**Calculated ionisation energy and band gap of films that contain hafnium**

The table lists the ionisation energy and band gap of 7 films that contain hafnium, all calculated with HSE06 in the unnamed plane-wave code.

```
crystal           crystal structure    film  ionisation energy (eV)  band gap (eV)
HfO2(101)                  P4_2/nmc   8.8 Å                     7.7          5.959
ScHfTaO6(100)                P4_2nm   9.6 Å                     8.8          5.336
HfGeO4(101)                  I4_1/a   4.4 Å                     8.1          5.210
La2MgHfO6(11-20)                R-3  11.4 Å                     6.7          5.166
Hf2CN4(10-11)                 P-3m1   5.7 Å                     6.3          3.942
Ba2HfSe4(100)                I4/mmm   5.1 Å                     5.2          2.463
HfCu2Se3(110)                  C2/m   3.7 Å                     6.2          2.115
```

The highest ionisation energy in the table belongs to ScHfTaO6(100) (8.8 eV), the lowest to Ba2HfSe4(100) (5.2 eV). The band gap and the ionisation energy tend to rise together: crystals with a larger band gap mostly show a higher ionisation energy. Compare HfO2(101) and ScHfTaO6(100). Although the band gap of HfO2(101) is larger (5.959 eV against 5.336 eV), its ionisation energy (7.7 eV) is lower than the 8.8 eV of ScHfTaO6(100). The 4 crystals that contain oxygen have a mean ionisation energy of 7.8 eV, the others one of 5.9 eV.